For 18 crystals of the CsCl type, I calculated the heat capacity at 300 K, Grüneisen parameter, linear thermal expansion coefficient at 300 K and mean nearest-neighbour distance with PBEsol, using Quantum ESPRESSO 7.5. The values are collected below.

| crystal | isobaric heat capacity at 300 K (J/(K·mol of atoms)) | Grüneisen parameter at 300 K | linear thermal expansion at 300 K (×10⁻⁶/K) | mean nearest-neighbour distance (Å) |
|---|---|---|---|---|
| BaCd | 25.8 | 1.22 | 20 | 3.5953 |
| CsCl | 27.1 | 2.28 | 50 | 3.5183 |
| LaHg | 26.0 | 1.49 | 13 | 3.3225 |
| CaTl | 25.4 | 1.55 | 20 | 3.3028 |
| YMg | 24.9 | 1.21 | 14 | 3.2531 |
| CaHg | 25.5 | 1.72 | 22 | 3.2190 |
| YIr | 24.7 | 1.68 | 8 | 2.9306 |
| ScZn | 24.6 | 1.31 | 12 | 2.8529 |
| TaNb | 25.2 | 1.71 | 7 | 2.8358 |
| LiHg | 24.6 | 1.93 | 36 | 2.8244 |
| InPd | 25.7 | 2.96 | 17 | 2.8094 |
| InRh | 24.9 | 2.37 | 11 | 2.7587 |
| WMo | 23.8 | 1.67 | 5 | 2.7193 |
| HfBe | 21.1 | 1.22 | 7 | 2.6791 |
| TiRu | 23.1 | 1.67 | 6 | 2.6368 |
| AlCo | 21.9 | 1.67 | 9 | 2.4425 |
| BeRh | 21.2 | 1.80 | 9 | 2.3855 |
| BeCu | 21.0 | 1.72 | 13 | 2.3042 |

The heat capacity at 300 K and the mean nearest-neighbour distance broadly rise together. Crystals with a higher heat capacity at 300 K mostly also have a larger mean nearest-neighbour distance. This does not hold for InPd and YMg. Although the heat capacity at 300 K of InPd is higher (25.7 J/(K·mol of atoms) compared with 24.9 J/(K·mol of atoms)), its mean nearest-neighbour distance is smaller (2.8094 Å compared with 3.2531 Å). A comparison of InRh with ScZn also runs against the trend. With 24.9 J/(K·mol of atoms) against 24.6 J/(K·mol of atoms), InRh has the higher heat capacity at 300 K, but its mean nearest-neighbour distance of 2.7587 Å is smaller than that of ScZn, which is 2.8529 Å. The mean nearest-neighbour distance ranges from 2.3042 Å for BeCu to 3.5953 Å for BaCd. Although the heat capacity at 300 K is almost identical for BaCd (25.8 J/(K·mol of atoms)) and InPd (25.7 J/(K·mol of atoms)), the mean nearest-neighbour distance differs markedly: 3.5953 Å against 2.8094 Å.